Here we look at 9 crystals of space group Cm. Their band gaps, given in the table, come from calculations with PBE carried out in GPAW. We start from structures that had already been relaxed with PBEsol. The mean atomic mass is simply obtained from the formula of each crystal, not from the calculations.

| crystal | band gap (eV) | mean atomic mass (u) |
|---|---|---|
| Hg4Se3S | 0.000 | 133.9 |
| Ta3AlCo6Ir2 | 0.000 | 109.0 |
| ZrCu | 0.000 | 77.4 |
| HfSi2Ge3 | 0.000 | 75.4 |
| Mg5HgSe5S | 1.687 | 62.4 |
| Zn2SeS | 1.715 | 60.4 |
| AlInB10As12 | 0.192 | 47.9 |
| Mg3HgO4 | 0.699 | 42.2 |
| Si9Ge | 0.551 | 32.5 |

The mean atomic mass and the band gap tend to move in opposite directions: where the mean atomic mass is higher, the band gap is usually smaller. Zn2SeS and Si9Ge go against this tendency. Zn2SeS has the higher mean atomic mass (60.4 u against 32.5 u), yet its band gap is larger: 1.715 eV against 0.551 eV. A second exception appears when Mg5HgSe5S is compared with AlInB10As12. Mg5HgSe5S has the higher mean atomic mass (62.4 u against 47.9 u), yet its band gap of 1.687 eV is larger than the 0.192 eV found for AlInB10As12. Among the crystals, 3 contain sulfur. Their mean band gap is 1.134 eV, against 0.240 eV for the others.